## Calculated minimum direct gap and transverse speed of sound for crystals of four elements

This table gathers calculated minimum direct gap and transverse speed of sound for 12 crystals of four elements. The calculations were done in GPAW with PBE.

| crystal | structure | minimum direct gap (eV) | transverse speed of sound (km/s) |
|---|---|---|---|
| K2Pb2SbP | P3m1 | 0.31 | 1.498 |
| GaInTeS | Pm | 1.14 | 1.517 |
| Rb2K2Se3S3 | Cm | 0.96 | 1.578 |
| MgZnCd2Te4 | Cm | 1.00 | 1.728 |
| ZnAg2SiSe4 | I-4 | 0.76 | 1.809 |
| KAg2PS4 | I-42m | 1.98 | 1.882 |
| CdMoSnO6 | P312 | 2.08 | 2.340 |
| AlGaInAs3 | Imm2 | 0.30 | 2.683 |
| SrTi2PbO6 | Fm-3m | 1.92 | 3.896 |
| BaSrZr2O6 | Fm-3m | 3.22 | 4.046 |
| KNaTa2O6 | P4/mmm | 2.34 | 4.133 |
| Si5GeSnC5 | R3 | 2.17 | 5.455 |

Si5GeSnC5 has the highest transverse speed of sound here, 5.455 km/s, while K2Pb2SbP has the lowest transverse speed of sound, 1.498 km/s. The minimum direct gap and the transverse speed of sound mostly rise together here. GaInTeS and AlGaInAs3 go against this. Although GaInTeS has the larger minimum direct gap of the two, 1.14 eV against 0.30 eV, its transverse speed of sound is lower, 1.517 km/s against 2.683 km/s. Taking only the 3 crystals that contain sulfur, we get a mean transverse speed of sound of 1.659 km/s. The other crystals give 3.065 km/s.